The table below lists 11 single layers with their in-plane Young's modulus and band gap, all calculated with PBE+D3 in CP2K.

```
crystal  in-plane Young's modulus (N/m)  band gap (eV)
CdI2                                 26          2.459
As                                   31          0.591
ZnSnO2                               29          1.979
BN                                  275          4.648
In2SeS                               51          1.583
CdCl2                                28          3.955
AlB3N4                              186          4.512
Bi2Se3                               64          0.901
P                                    53          0.892
Al3BN4                              136          3.265
CdBr2                                27          3.297
```

The band gap ranges from 0.591 eV for As up to 4.648 eV for BN. Knowing the in-plane Young's modulus of a crystal here tells us little about its band gap. For the 3 crystals that contain boron, the mean band gap comes to 4.142 eV. The remaining crystals average 1.957 eV.